Below are outward shift of the neighbours and defect formation energy of 11 point defects in crystals that contain tin. All values come from PBEsol calculations run in GPAW.

| crystal | crystal structure | defect | mean outward shift of neighbours (Å) | defect formation energy (eV) |
|---|---|---|---|---|
| ZrSnSe2S2 | Cc | S vacancy (3-fold site), cell of 23 atoms | 0.2 | 1.349 |
| FeRu2Sn | Heusler | Sn-on-Ru antisite, cell of 32 atoms | 0.1 | 1.919 |
| Si2Ge3Sn | I-4m2 | Ge-on-Si antisite, cell of 30 atoms | 0.0 | −0.080 |
| SiGe5Sn2 | P3m1 | Ge-on-Si antisite, cell of 32 atoms | 0.0 | −0.127 |
| Ti2SnCN2 | P3m1 | Sn-on-Ti antisite (next to 6 N), cell of 24 atoms | 0.0 | 5.973 |
| Si4GeSn3 | R3m | Si-on-Ge antisite, cell of 32 atoms | 0.0 | 0.121 |
| Si4SnC5 | R3m | C vacancy (site 4 of 5), cell of 39 atoms | −0.1 | −0.060 |
| SnPb2Se3 | P-3m1 | Se vacancy (next to 6 Pb), cell of 23 atoms | −0.1 | 2.067 |
| Ge3Sn | P6_3mc | Ge-on-Sn antisite, cell of 32 atoms | −0.1 | −0.155 |
| Si5Sn3 | Pmm2 | Si-on-Sn antisite (site 1 of 3), cell of 32 atoms | −0.2 | 0.217 |
| Si14GeSn | P-42m | Si vacancy (site 1 of 5), cell of 31 atoms | −0.2 | 3.002 |

No clear link between the defect formation energy and the outward shift of the neighbours is visible here.